Using optB88-vdW within SIESTA 5.4.2, we calculated the mean nearest-neighbour distance, formation energy and density of states near the Fermi level of 11 crystals of space group Pmm2. The results are collected in the table.

```
crystal     mean nearest-neighbour distance (Å)  formation energy (eV/atom)  DOS within 0.2 eV of the Fermi level (states/eV per atom)
CoAg2Au                                  2.8009                       0.278                                                        1.0
Ti3NbSi2C2                               2.2947                      −0.334                                                        0.7
In3Ni3Sn2                                2.5498                       0.190                                                        0.5
PtIrW2                                   2.7598                      −0.281                                                        0.5
Ni2SBr2O                                 2.2277                      −0.727                                                        0.5
ZrNbPb2O6                                2.1700                      −2.546                                                        0.4
AlCu6Sn                                  2.5804                      −0.057                                                        0.3
AlCu6Pb                                  2.5651                       0.042                                                        0.3
ZnAg2Au                                  2.8336                      −0.095                                                        0.3
ZrNbSn2O6                                2.0833                      −2.483                                                        0.2
ZrNbGe2O6                                2.0225                      −2.339                                                        0.2
```

- A larger mean nearest-neighbour distance is, for the most part, accompanied by a higher formation energy.
- One departure from the trend concerns PtIrW2 and In3Ni3Sn2: the mean nearest-neighbour distance of PtIrW2 is larger (2.7598 Å versus 2.5498 Å), yet its formation energy (−0.281 eV/atom) is lower than that of In3Ni3Sn2 (0.190 eV/atom).
- Crystals that contain zirconium, 3 in number, show a mean formation energy of −2.456 eV/atom, whereas the others show a mean of −0.123 eV/atom.